**Calculated change in volume per atom and gap between filled and empty levels of point defects in crystals that contain carbon**

The table lists the change in volume per atom and gap between filled and empty levels of 16 point defects in crystals that contain carbon. All values were calculated with r2SCAN in the unnamed code.

```
crystal,crystal structure,defect,change in volume (%),gap between filled and empty levels (eV)
Si2CN4,Aea2,"Ge-doped, cell of 28 atoms",-2.179,3.11
AgCSN,C2/c,"Te-doped, cell of 32 atoms",3.070,2.57
Al2CS,R3m,"P-doped, −3.6% biaxial strain in the (0001) plane, cell of 28 atoms",0.964,0.00
CuBC4N4,P-43m,"P-doped, cell of 40 atoms",2.691,2.82
Na2CO3,C2/m,25% B,1.141,0.16
HfSiC2,P6_3mc,"Sb-doped, +0.8% biaxial strain in the (0001) plane, cell of 32 atoms",1.386,0.00
CaC2,C2/m,"B-doped, cell of 24 atoms",1.089,1.10
Si5Ge5C2,Pm,"Ga-doped, cell of 48 atoms",-0.280,0.00
Sc4C3,I-43d,"Mn-doped, cell of 28 atoms",-1.054,0.00
Mg2C,antifluorite,6.25% Se,5.120,0.55
RbCOF3,P2_1/c,"K-doped, cell of 48 atoms",-1.431,7.19
SiC,P6_3mc,16.7% Mo,4.086,0.00
TiSiC2,P3m1,"P-doped, cell of 48 atoms",2.157,0.36
CuCSN,R3m,25% Cd,14.318,0.00
Y2CS,R-3m,"N-doped, cell of 28 atoms",-1.170,0.00
Si7Ge2C,Cm,"Al-doped, cell of 40 atoms",0.281,0.00
```

The change in volume per atom does not follow the gap between filled and empty levels in any clear way here.